This table holds the defect formation energy and maximum gap near the Fermi level that I calculated for 12 point defects in crystals that contain phosphorus. The calculations were done with PBE in Quantum ESPRESSO 7.5.

```
crystal     crystal structure                                                     defect  defect formation energy (eV)  max. gap near the Fermi level (eV)
GaInAsP                   R3m                         P-on-Ga antisite, cell of 28 atoms                           2.2                                 0.2
In4As3P                 P-43m                        As-on-In antisite, cell of 32 atoms                           1.5                                 0.3
Al2PN                    P3m1                          Al interstitial, cell of 37 atoms                           1.7                                 0.3
Ga2AsP                    R3m  P-on-Ga antisite (next to 1 As and 3 P), cell of 28 atoms                           2.5                                 0.4
Ga3InAsP3                P3m1                         P-on-As antisite, cell of 32 atoms                          -0.1                                 0.6
Al2Ga2BP5                 R3m           P-on-Ga antisite (site 2 of 2), cell of 30 atoms                           2.5                                 0.7
InPS4                     I-4                               In vacancy, cell of 29 atoms                           3.9                                 1.0
AlGaInP3                 Imm2                          Al interstitial, cell of 31 atoms                           3.3                                 1.1
Al3Ga3AsP5                 Cm        Al vacancy (next to 1 As and 3 P), cell of 23 atoms                           4.4                                 1.2
Al4GaP5                   R3m                          Cu interstitial, cell of 31 atoms                           1.9                                 1.4
Al2AsP                   P3m1        Al vacancy (next to 1 As and 3 P), cell of 35 atoms                           4.7                                 1.7
B4PN3                   P-43m                                P vacancy, cell of 63 atoms                           3.4                                 1.9
```

In most cases I see a higher defect formation energy go along with a larger maximum gap near the Fermi level. This does not hold for the P-on-As antisite in Ga3InAsP3 and the P-on-Ga antisite in GaInAsP. Although the P-on-As antisite in Ga3InAsP3 has the larger maximum gap near the Fermi level (0.6 eV against 0.2 eV), its defect formation energy of -0.1 eV is lower than that of the P-on-Ga antisite in GaInAsP, 2.2 eV. Of all the crystals, the P vacancy in B4PN3 has the largest maximum gap near the Fermi level, at 1.9 eV, and the P-on-Ga antisite in GaInAsP has the smallest, at 0.2 eV.

Defect energies are for neutral defects, with atoms exchanged with the pure elements.